Computed volume per atom and density for crystals with the rutile structure

This table gives calculated volume per atom and density for 14 crystals with the rutile structure. The calculations used PBE and were run in the unnamed code. Mean atomic masses were taken from the formulas rather than calculated.

| crystal | volume per atom (Å³) | density (g/cm³) | mean atomic mass (u) |
|---|---|---|---|
| BeRe2 | 13.3 | 15.8 | 127 |
| NaIr2 | 21.4 | 10.5 | 136 |
| IrF2 | 13.6 | 9.4 | 77 |
| Pb2Bi | 44.3 | 7.8 | 208 |
| Co2O | 10.6 | 7.0 | 45 |
| FeNi2 | 15.2 | 6.3 | 58 |
| SnSe2 | 28.9 | 5.3 | 92 |
| As2O | 18.0 | 5.1 | 55 |
| BaF2 | 24.4 | 4.0 | 58 |
| Be2Te | 21.6 | 3.7 | 49 |
| ZrSi2 | 23.8 | 3.4 | 49 |
| KI2 | 57.8 | 2.8 | 98 |
| CaSc2 | 35.4 | 2.0 | 43 |
| KSc2 | 36.8 | 1.9 | 43 |

Crystals with a higher density tend to have a higher mean atomic mass as well. Co2O and KI2 go against this. Co2O has the higher density (7.0 g/cm³ against 2.8 g/cm³), yet its mean atomic mass is lower (45 u against 98 u). The volume per atom explains it. For KI2 it is 57.8 Å³, for Co2O only 10.6 Å³, so KI2 ends up less dense despite its heavier atoms.